**Density, band gap and Poisson's ratio of crystals that contain silicon**

Below you find the density, band gap and Poisson's ratio of 15 crystals that contain silicon. None of these values were measured. They were calculated with rev-vdW-DF2 in VASP. Note the mean atomic mass in the table. It depends only on the formula and is not a calculation result.

| crystal | structure | density (g/cm³) | band gap (eV) | Poisson's ratio | mean atomic mass (u) |
|---|---|---|---|---|---|
| SiS2 | Ibam | 2.1 | 2.55 | 0.31 | 30.74 |
| SiS2 | P4_2/nmc | 2.5 | 1.54 | 0.26 | 30.74 |
| Si4TeS7 | P1 | 2.5 | 1.90 | 0.30 | 38.70 |
| Si3GeS8 | I-42m | 2.7 | 1.12 | 0.26 | 34.45 |
| AlSiSe | R-3m | 3.1 | 1.12 | 0.25 | 44.68 |
| SiGe3S8 | I-42m | 3.2 | 0.93 | 0.27 | 41.87 |
| SiC | wurtzite | 3.2 | 2.29 | 0.17 | 20.05 |
| SiC | zinc blende | 3.2 | 1.41 | 0.16 | 20.05 |
| SiTeS | Ima2 | 3.5 | 0.76 | 0.30 | 62.58 |
| TiSiC2 | P-6m2 | 3.6 | 0.00 | 0.35 | 24.99 |
| SiSe2 | I-42d | 4.0 | 2.17 | 0.23 | 62.01 |
| SiSe2 | CdI2 type | 4.8 | 0.32 | 0.23 | 62.01 |
| ScSiTe3 | P-31m | 5.0 | 0.47 | 0.23 | 91.17 |
| InSiTe3 | P-31m | 5.6 | 0.22 | 0.26 | 105.14 |
| HfPtSi | half-Heusler | 11.9 | 1.28 | 0.33 | 133.89 |

Let us start with the Poisson's ratio. TiSiC2 has the highest Poisson's ratio in the table, at 0.35. SiC (zinc blende) has the lowest, at 0.16. The mean atomic mass and the Poisson's ratio do not follow each other in any clear way. Knowing one does not tell you the other in this table.